Calculated values of band gaps for 11 crystals that contain sulfur are collected in the table. The calculations used TPSS in VASP. All structures come from an earlier relaxation with PBEsol, a different method. The column of mean atomic mass follows from the formula alone. Caution: some of these crystals exist only on paper, and calculations like these cannot tell whether all of them can be made.

| crystal | band gap (eV) | mean atomic mass (u) |
|---|---|---|
| Au8S (Immm) | 0.00 | 178.65 |
| Pb6Te4SeS (Cmmm) | 0.29 | 155.39 |
| Pb2TeS (Ima2) | 0.00 | 143.51 |
| PtSeS (P2_1/c) | 0.94 | 102.04 |
| CdHgS2 (P-4m2) | 0.46 | 94.28 |
| TaVS2 (R-3m) | 0.00 | 74.00 |
| RbLaS2 (R-3m) | 2.74 | 72.12 |
| Ga2TeS2 (I4_1md) | 2.17 | 66.23 |
| PbSO3 (P2_1/m) | 3.49 | 57.45 |
| VCuSeS (Pmm2) | 0.00 | 56.38 |
| RhMoS2O2 (Cmmm) | 0.00 | 49.16 |

Here, knowing the mean atomic mass of a crystal says little about its band gap. For PbSO3 and VCuSeS, similar values of mean atomic mass, 57.45 u and 56.38 u, come with distinct values of band gap, 3.49 eV and 0.00 eV.